**Substitution energy, change in volume per atom and density of states near the Fermi level in point defects in crystals that contain titanium, calculated values**

We tabulate the substitution energy, change in volume per atom and density of states near the Fermi level for 13 point defects in crystals that contain titanium. Every entry was calculated. The method is rVV10, and the program is the unnamed code.

```json
[
  {"crystal": "TiNb2PtS8", "crystal structure": "P3m1", "defect": "Zr-doped, cell of 48 atoms", "substitution energy (eV)": -1.4, "change in volume (%)": 0.82, "DOS within 0.4 eV of the Fermi level (states/eV per atom)": 0.396},
  {"crystal": "TiTe2", "crystal structure": "CdI2 type", "defect": "Sc-doped, cell of 27 atoms", "substitution energy (eV)": -0.9, "change in volume (%)": 1.32, "DOS within 0.4 eV of the Fermi level (states/eV per atom)": 0.489},
  {"crystal": "TiVSn2Se8", "crystal structure": "Cm", "defect": "I-doped, cell of 24 atoms", "substitution energy (eV)": -0.8, "change in volume (%)": 3.28, "DOS within 0.4 eV of the Fermi level (states/eV per atom)": 0.478},
  {"crystal": "TiS2", "crystal structure": "CdI2 type", "defect": "Hf-doped, cell of 27 atoms", "substitution energy (eV)": -0.6, "change in volume (%)": 2.30, "DOS within 0.4 eV of the Fermi level (states/eV per atom)": 0.225},
  {"crystal": "Zr2TiWTe8", "crystal structure": "P-1", "defect": "Sc-doped, cell of 36 atoms", "substitution energy (eV)": -0.5, "change in volume (%)": 0.26, "DOS within 0.4 eV of the Fermi level (states/eV per atom)": 0.564},
  {"crystal": "Ti2Te2C", "crystal structure": "I4/mmm", "defect": "As-doped, cell of 25 atoms", "substitution energy (eV)": 0.4, "change in volume (%)": -1.07, "DOS within 0.4 eV of the Fermi level (states/eV per atom)": 0.672},
  {"crystal": "Hf2TiTaSe8", "crystal structure": "C2/m", "defect": "P-doped, cell of 36 atoms", "substitution energy (eV)": 0.8, "change in volume (%)": -0.17, "DOS within 0.4 eV of the Fermi level (states/eV per atom)": 0.371},
  {"crystal": "TiSe2", "crystal structure": "R-3m", "defect": "Nb-doped, cell of 36 atoms", "substitution energy (eV)": 1.0, "change in volume (%)": 0.04, "DOS within 0.4 eV of the Fermi level (states/eV per atom)": 0.422},
  {"crystal": "TiMo3Te2Se6", "crystal structure": "Imm2", "defect": "As-doped, cell of 24 atoms", "substitution energy (eV)": 1.3, "change in volume (%)": -0.30, "DOS within 0.4 eV of the Fermi level (states/eV per atom)": 0.634},
  {"crystal": "Zr3TiTe7Se", "crystal structure": "P3m1", "defect": "Bi-doped, cell of 36 atoms", "substitution energy (eV)": 1.4, "change in volume (%)": -0.22, "DOS within 0.4 eV of the Fermi level (states/eV per atom)": 0.514},
  {"crystal": "ZrTiSe4", "crystal structure": "P2/m", "defect": "As-doped, cell of 24 atoms", "substitution energy (eV)": 1.6, "change in volume (%)": -0.90, "DOS within 0.4 eV of the Fermi level (states/eV per atom)": 0.276},
  {"crystal": "Zr2TiSe4S2", "crystal structure": "P3m1", "defect": "Ta-doped, cell of 36 atoms", "substitution energy (eV)": 1.7, "change in volume (%)": -1.32, "DOS within 0.4 eV of the Fermi level (states/eV per atom)": 0.370},
  {"crystal": "TiMoSe2S2", "crystal structure": "P3m1", "defect": "As-doped, cell of 24 atoms", "substitution energy (eV)": 1.7, "change in volume (%)": 0.25, "DOS within 0.4 eV of the Fermi level (states/eV per atom)": 0.428}
]
```

The density of states near the Fermi level ranges from 0.225 states/eV per atom to 0.672 states/eV per atom. The low end is Hf-doped TiS2. The high end is As-doped Ti2Te2C. In this table, the substitution energy and the density of states near the Fermi level show no clear relation. The mean density of states near the Fermi level is 0.575 states/eV per atom for the 5 crystals that contain tellurium. It is 0.371 states/eV per atom for the others. Each defect is neutral. Its energy assumes that atoms come from or go to the pure elements.